## Calculated formation energy, volume per atom and density for crystals of four elements

The table lists the formation energy, volume per atom and density of 7 crystals of four elements, calculated with PBE+D3(BJ) in GPAW. The mean atomic mass is not a result of the calculations but follows directly from the chemical formula.

| crystal | structure | formation energy (eV/atom) | mean atomic mass (u) | volume per atom (Å³) | density (g/cm³) |
|---|---|---|---|---|---|
| AlBSbAs | Pmm2 | 0.192 | 58.62 | 20.492 | 4.8 |
| TaWP2Cl2 | P-6m2 | -0.062 | 82.94 | 17.321 | 8.0 |
| BiSb5Te6Se3 | Cm | -0.206 | 121.35 | 29.878 | 6.7 |
| CdHgTeSe | Pmm2 | -0.289 | 129.89 | 31.747 | 6.8 |
| Pt2TeSeS2 | Cm | -0.386 | 110.14 | 19.591 | 9.3 |
| Zr3TiTe4Se4 | P3m1 | -1.070 | 95.65 | 25.292 | 6.3 |
| Sr2ZrGeO6 | Pmm2 | -2.824 | 43.51 | 12.814 | 5.6 |

The smallest volume per atom in the table is that of Sr2ZrGeO6 (12.814 Å³), and the largest volume per atom is that of CdHgTeSe (31.747 Å³). The data show a tendency for the mean atomic mass to be higher in crystals whose volume per atom is larger. The tendency does not hold for AlBSbAs relative to TaWP2Cl2: with 20.492 Å³ against 17.321 Å³, AlBSbAs has the larger volume per atom, but its mean atomic mass of 58.62 u is lower than that of TaWP2Cl2, 82.94 u.